Exercise on films with (110) faces: surface energy and mean nearest-neighbour distance

For this exercise we calculated the surface energy and mean nearest-neighbour distance of 9 films with (110) faces with MACE-MPA-0, using MACE 0.3.16, and collected the results in the table.

```
crystal          crystal structure    film  surface energy (J/m²)  mean nearest-neighbour distance (Å)
Cs2SnI4Br2(110)               Imm2  13.7 Å                   0.03                                3.052
InBi(110)              zinc blende   9.5 Å                   0.26                                2.939
GaBi(110)              zinc blende   6.7 Å                   0.28                                2.751
Ga3Sb2As(110)               Cmc2_1   4.1 Å                   0.38                                2.515
MgAu(110)                CsCl type   9.2 Å                   0.71                                2.831
AlNiCuRh(110)                 Pmm2   8.6 Å                   1.32                                2.502
Ti2Al3Co(110)                 P4mm   4.1 Å                   1.57                                2.554
BaB6(110)                    Pm-3m   6.0 Å                   1.79                                1.893
FeCoNi2B2(110)                Fmm2   5.4 Å                   2.73                                2.039
```

Crystals with a larger mean nearest-neighbour distance mostly have a lower surface energy, although this is a tendency rather than a strict rule. Compare MgAu(110) with GaBi(110). Although MgAu(110) has the larger mean nearest-neighbour distance of the two (2.831 Å against 2.751 Å), its surface energy of 0.71 J/m² is higher than the 0.28 J/m² of GaBi(110).

Of the crystals in the table, FeCoNi2B2(110) has the highest surface energy, 2.73 J/m², and Cs2SnI4Br2(110) has the lowest, 0.03 J/m². Compare Ga3Sb2As(110) and Ti2Al3Co(110). The mean nearest-neighbour distance hardly differs (2.515 Å against 2.554 Å), while the surface energy differs clearly (0.38 J/m² against 1.57 J/m²).